Calculated formation energy and band gap of crystals of space group Pnma

We calculated the formation energy and band gap of 10 crystals of space group Pnma with PBE, using VASP 6.6.1. The values are collected below.

| crystal | formation energy (eV/atom) | band gap (eV) |
|---|---|---|
| SnAs2S4 | −0.195 | 0.711 |
| Pt2Ge | −0.337 | 0.000 |
| MgCuP | −0.447 | 0.000 |
| Pd2Ge | −0.511 | 0.000 |
| NbPdSi | −0.693 | 0.000 |
| ZnTeO4 | −0.978 | 1.080 |
| ZrPbS3 | −1.147 | 1.350 |
| NaMnAsO4 | −1.525 | 0.748 |
| CaCO3 | −2.295 | 4.715 |
| BiF3 | −2.437 | 4.624 |

The formation energy and the band gap tend to move in opposite directions: where the formation energy is higher, the band gap is usually smaller. An exception appears with SnAs2S4, whose formation energy of −0.195 eV/atom exceeds that of Pd2Ge (−0.511 eV/atom). Its band gap, 0.711 eV, is nevertheless larger than that of Pd2Ge, 0.000 eV.